**Table: densities of states near the Fermi level for crystals of four elements**

For 7 crystals of four elements I calculated the densities of states near the Fermi level with r2SCAN, using VASP, and the following table sets out the results. The geometries used here come from an earlier relaxation with PBEsol, which is a different method. The column with the mean atomic mass needs no calculation, since the formula already fixes it.

| crystal | structure | mean atomic mass (u) | DOS within 0.2 eV of the Fermi level (states/eV per atom) |
|---|---|---|---|
| AlIn2SbN2 | Imm2 | 67.73 | 0.19 |
| ScNbGe2Te2 | P4mm | 89.72 | 0.31 |
| Zr2Ge2SnC | I-4m2 | 76.40 | 0.39 |
| SrZrZn4Sb4 | P2/m | 92.74 | 0.42 |
| Zr2TiN2O | I4/mmm | 45.72 | 0.49 |
| Cs2ZrHfBr6 | P-3m1 | 101.50 | 0.49 |
| Ti3Co3SiGe2 | P-62m | 54.86 | 0.64 |

Knowing the mean atomic mass of a crystal in this table tells us little about its density of states near the Fermi level. If we sort the table by density of states near the Fermi level, AlIn2SbN2 comes at one end with 0.19 states/eV per atom and Ti3Co3SiGe2 at the other with 0.64 states/eV per atom.